Calculated values of the maximum atomic spin moment and density of states near the Fermi level follow for 12 point defects in crystals that contain iron. The method is PBEsol, and the program is FLEUR MaX-R8.1. The crystal structures had been relaxed with PBE beforehand.

```
crystal   crystal structure                                            defect  max. spin moment of an atom (μB)  DOS within 0.4 eV of the Fermi level (states/eV per atom)
Fe5Co                 P-3m1  20% Cu, −0.8% biaxial strain in the (0001) plane                             2.225                                                       1.23
Fe3CoNi2             P4/mmm   16.7% Ru, +1% biaxial strain in the (001) plane                             2.645                                                       1.21
Fe3Pt            Cu3Au type                                          16.7% Co                             2.743                                                       1.07
FeNiPt                 P3m1    25% Co, −1% biaxial strain in the (0001) plane                             2.876                                                       0.97
FeNi3            Cu3Au type                        Co-doped, cell of 32 atoms                             2.932                                                       0.96
LuFe2           cubic Laves                                            25% Sc                             1.782                                                       0.92
FeNi                   P4mm                                            25% Al                             2.714                                                       0.84
FeCoNiPt               Pmmm     25% Au, −1% biaxial strain in the (001) plane                             2.919                                                       0.83
Fe7Co                 Im-3m                        Au-doped, cell of 32 atoms                             2.537                                                       0.81
FeCo              CsCl type                                            25% Ru                             2.858                                                       0.78
Fe3CoB4                  Pm                                             25% P                             0.718                                                       0.73
Fe3Co                P4/mmm                                            25% Pd                             2.721                                                       0.72
```

In this table, the density of states near the Fermi level and the maximum atomic spin moment show no clear relation. The largest maximum atomic spin moment belongs to Co-doped FeNi3 (2.932 μB), the smallest maximum atomic spin moment to Fe3CoB4 with 25% P (0.718 μB). Mean maximum atomic spin moment: 2.817 μB for the 5 crystals that contain nickel, 2.226 μB for the rest.